Below are the bulk modulus and elastic constant C11 of 13 crystals of space group P4mm. All values were calculated at the MACE-MPA-0 level with MACE.

```
crystal     bulk modulus (GPa)  C11 (GPa)
Mn2AlGaSn2                66.1        117
FeCu3Sb2                  85.7        110
Mn2AlGaGe2               100.0        156
SrZrPd4Si4               115.9        167
YTaCu2Si4                127.9        184
Fe2CoPt                  197.0        307
TiTaNbRu3                202.5        330
TiTaMo2                  208.6        376
Mn2Ni3Pt3                208.9        301
CoNi2Pt                  219.5        376
CoCuPtMo9                237.8        279
Ta3V3N4                  265.4        475
Zr2HfTaN4                279.9        436
```

Crystals with a higher elastic constant C11 tend to have a higher bulk modulus as well, although the trend is not strict. An exception is TiTaNbRu3: its elastic constant C11 (330 GPa) is higher than that of CoCuPtMo9 (279 GPa), yet its bulk modulus (202.5 GPa) is lower than that of CoCuPtMo9 (237.8 GPa). Of the crystals listed, 3 contain manganese. Their mean bulk modulus is 125.0 GPa, while the others have a mean of 194.0 GPa.